The table holds calculated volume per atom, density and band gap. It covers 9 crystals of space group P1. The calculations used PBE+D3(BJ) in VASP.

| crystal | volume per atom (Å³) | density (g/cm³) | band gap (eV) |
|---|---|---|---|
| Cl | 48.8 | 1.208 | 1.06 |
| Al | 15.8 | 2.827 | 0.00 |
| Si8GeSb3S2 | 21.4 | 4.026 | 0.00 |
| Sn5Se4S6 | 23.8 | 5.120 | 0.89 |
| MoS2 | 17.2 | 5.149 | 0.79 |
| Sn5Se6S4 | 24.4 | 5.421 | 0.85 |
| Ba7Ti8O24 | 13.5 | 5.459 | 0.00 |
| Sn8Se7 | 27.4 | 6.060 | 1.10 |
| Zr12C | 21.5 | 6.588 | 0.00 |

In most cases a larger band gap goes with a larger volume per atom. This is a tendency, not a law. An exception: MoS2 has a larger band gap than Zr12C (0.79 eV against 0.00 eV). Its volume per atom is smaller all the same (17.2 Å³ against 21.5 Å³).